The following table collects calculated formation energy, volume per atom and density of states near the Fermi level for 8 crystals that contain manganese. We obtain them with PBE in GPAW.

```
crystal      structure  formation energy (eV/atom)  volume per atom (Å³)  DOS within 0.2 eV of the Fermi level (states/eV per atom)
MnCo2RuSi2       P-3m1                       -0.45                  11.8                                                       0.40
MnCoB             Fmmm                       -0.31                   8.9                                                       0.82
MnCoS2            R-3m                       -0.27                  14.7                                                       0.51
MnFeNi4Pt2       P-4m2                       -0.20                  12.7                                                       0.67
Mn3Ir         P6_3/mmc                       -0.16                  11.7                                                       1.10
MnCuAs          P4/nmm                       -0.05                  14.5                                                       0.29
MnCu3       Cu3Au type                        0.13                  12.8                                                       0.67
MnAg2Si        Heusler                        0.29                  16.3                                                       0.33
```

- The smallest volume per atom belongs to MnCoB (8.9 Å³), the largest volume per atom to MnAg2Si (16.3 Å³).
- When we move to crystals whose volume per atom is larger, the density of states near the Fermi level mostly becomes lower.
- MnCu3 runs against this tendency: its volume per atom is larger than that of MnCo2RuSi2 (12.8 Å³ against 11.8 Å³), yet its density of states near the Fermi level is higher (0.67 states/eV per atom against 0.40 states/eV per atom).
- Although the volume per atom of MnCo2RuSi2 (11.8 Å³) almost equals that of Mn3Ir (11.7 Å³), their densities of states near the Fermi level differ clearly: 0.40 states/eV per atom against 1.10 states/eV per atom.